The minimum optical phonon frequency, density and Young's modulus of crystals of space group I-4m2

For 14 crystals of space group I-4m2 we compute the minimum optical phonon frequency, density and Young's modulus with PET-OMAD-S, using UPET, and collect the results in the table below.

| crystal | min. optical phonon at Γ (cm⁻¹) | density (g/cm³) | Young's modulus (GPa) |
|---|---|---|---|
| Al2InAsN2 | 116.78 | 4.81 | 120 |
| Al2InN3 | 153.55 | 4.86 | 215 |
| Ga5SbAs2P2 | 51.31 | 5.00 | 93 |
| Cd7Se2S5 | 28.64 | 5.11 | 43 |
| AlIn2SbAs2 | 41.19 | 5.18 | 60 |
| BaMgGa3 | 65.00 | 5.34 | 67 |
| Cd4HgS5 | 29.27 | 5.42 | 45 |
| BaGaCuP2 | 64.55 | 5.59 | 72 |
| Ga3AsN2 | 97.50 | 5.94 | 136 |
| Ge2SnPb2C | 33.27 | 7.39 | 55 |
| NbNiRuSi2 | 112.09 | 7.51 | 190 |
| Ge3Pb5C2 | 17.17 | 8.24 | 50 |
| SrCuAuGe2 | 20.36 | 8.40 | 53 |
| WMoC | 108.81 | 13.19 | 353 |

The table shows a general tendency for the Young's modulus to rise as the minimum optical phonon frequency rises. One exception concerns Al2InAsN2 and WMoC: Al2InAsN2 has the higher minimum optical phonon frequency, 116.78 cm⁻¹ compared with 108.81 cm⁻¹, but its Young's modulus, 120 GPa, is lower than the 353 GPa of WMoC. Among these crystals, WMoC has the highest Young's modulus, 353 GPa, and Cd7Se2S5 the lowest, 43 GPa.